The following table reports calculated values of the net spin moment per atom and density of states near the Fermi level for 13 crystals of space group P4/mmm, obtained at the PBEsol level in the unnamed plane-wave code. The mean atomic mass requires no calculation, since it is fixed by the formula of each crystal.

```
crystal    net moment per atom (μB)  mean atomic mass (u)  DOS within 0.2 eV of the Fermi level (states/eV per atom)
ZrHfV2N4                       0.23                 53.45                                                      0.719
Sr2TiCrO6                      0.20                 37.11                                                      0.302
Fe5Co4Pt                       2.10                 71.00                                                      0.749
Ta2CoRu                        0.31                130.48                                                      1.098
Co3BN3                         0.21                 32.80                                                      0.719
Ba2MnFeO6                      0.67                 48.14                                                      0.322
CoNi6Pd                        0.74                 64.69                                                      1.359
Sr2FeRuO6                      0.44                 42.81                                                      0.445
TiZnAu6                        0.00                161.88                                                      0.892
Sr2AlFeO6                      0.33                 35.41                                                      0.260
Co2AuSn                        0.30                108.39                                                      0.802
Co2SiGe                        0.29                 54.65                                                      0.856
Mn5Ni4Pt                       2.15                 70.45                                                      0.682
```

- The density of states near the Fermi level spans the range from 0.260 states/eV per atom for Sr2AlFeO6 to 1.359 states/eV per atom for CoNi6Pd.
- On the whole, the density of states near the Fermi level and the mean atomic mass rise together: where the density of states near the Fermi level is higher, the mean atomic mass is usually higher too.
- One departure from the trend concerns Co3BN3 and Ba2MnFeO6. Although the density of states near the Fermi level of Co3BN3 is higher, at 0.719 states/eV per atom compared with 0.322 states/eV per atom, its mean atomic mass is lower, 32.80 u against 48.14 u.